# A survey of substitution energy, density of states near the Fermi level and distance to the site's neighbours in cadmium-doped crystals

This table gathers the substitution energy, density of states near the Fermi level and distance to the site's neighbours of 11 cadmium-doped crystals, all computed at the PBEsol level with the unnamed plane-wave code.

| crystal | crystal structure | defect | substitution energy (eV) | DOS within 0.4 eV of the Fermi level (states/eV per atom) | mean distance to neighbours (Å) |
|---|---|---|---|---|---|
| Al3In | I4/mmm | Cd-doped, cell of 32 atoms | 0.1 | 0.42 | 3.017 |
| NbAl3 | I4/mmm | Cd-doped, cell of 36 atoms | 1.0 | 0.22 | 2.848 |
| ZnAl4Ni | I422 | Cd-doped, cell of 24 atoms | 1.2 | 0.38 | 2.633 |
| Lu2Zn17 | R-3m | Cd-doped, cell of 38 atoms | 0.7 | 0.23 | 2.655 |
| AlCo | CsCl type | Cd-doped, cell of 32 atoms | 2.5 | 0.47 | 2.527 |
| WN | WC type | Cd-doped, cell of 36 atoms | 1.1 | 0.42 | 2.327 |
| Ti3AlC | Pm-3m | Cd-doped, cell of 35 atoms | 0.5 | 0.64 | 2.973 |
| AlPd | CsCl type | Cd-doped, cell of 32 atoms | 0.9 | 0.33 | 2.752 |
| ScN | rock salt | Cd-doped, cell of 54 atoms | 6.4 | 0.13 | 2.357 |
| Pd2Si | Pnma | Cd-doped, cell of 24 atoms | 2.6 | 0.23 | 2.589 |
| InPd3 | I4/mmm | Cd-doped, cell of 32 atoms | 0.8 | 0.63 | 2.812 |

The substitution energy ranges from 0.1 eV for Cd-doped Al3In to 6.4 eV for Cd-doped ScN. As a rule, though not without exceptions, the substitution energy falls as the distance to the site's neighbours rises.

The tendency does not hold everywhere. For Cd-doped NbAl3, the distance to the site's neighbours is 2.848 Å, above the 2.655 Å of Cd-doped Lu2Zn17, but the substitution energy of Cd-doped NbAl3, 1.0 eV, is higher than that of Cd-doped Lu2Zn17, 0.7 eV. Also at odds with the trend are Cd-doped Pd2Si and Cd-doped WN. The distance to the site's neighbours of Cd-doped Pd2Si, 2.589 Å, is larger than that of Cd-doped WN, 2.327 Å, whereas the substitution energy of Cd-doped Pd2Si, 2.6 eV, is higher than the 1.1 eV found for Cd-doped WN.